Calculated formation energy and density of states near the Fermi level for crystals of space group Imm2 that contain nitrogen

The table holds calculated formation energy and density of states near the Fermi level for 12 crystals of space group Imm2 that contain nitrogen. All runs used PBEsol in VASP 6.6.1.

| crystal | formation energy (eV/atom) | DOS within 0.2 eV of the Fermi level (states/eV per atom) |
|---|---|---|
| Zr4HfCN4 | -1.790 | 0.310 |
| Hf2Ti2TaN5 | -1.786 | 0.412 |
| Zr2Hf2CN3 | -1.769 | 0.267 |
| ZrHf2CN2 | -1.702 | 0.263 |
| HfNb2CN2 | -1.289 | 0.309 |
| Ti3MoN2 | -1.225 | 0.700 |
| Ti2VMoN2 | -1.093 | 0.744 |
| Nb2V2CN3 | -1.065 | 0.496 |
| TaNb2CN2 | -1.037 | 0.365 |
| ZrVMoN3 | -0.936 | 0.617 |
| Nb2RuWN3 | -0.591 | 0.647 |
| V4Ni4N | -0.169 | 1.137 |

As a rule, the density of states near the Fermi level is higher where the formation energy is higher, with some exceptions. Compare ZrHf2CN2 with Zr4HfCN4: ZrHf2CN2 has the higher formation energy (-1.702 eV/atom versus -1.790 eV/atom), but a density of states near the Fermi level (0.263 states/eV per atom) that is lower than that of Zr4HfCN4 (0.310 states/eV per atom). I find another exception in HfNb2CN2 and Hf2Ti2TaN5: HfNb2CN2 has the higher formation energy of the two (-1.289 eV/atom versus -1.786 eV/atom) and still shows a lower density of states near the Fermi level (0.309 states/eV per atom versus 0.412 states/eV per atom). Of all entries, V4Ni4N shows the highest density of states near the Fermi level, 1.137 states/eV per atom. At the other end is ZrHf2CN2, with 0.263 states/eV per atom.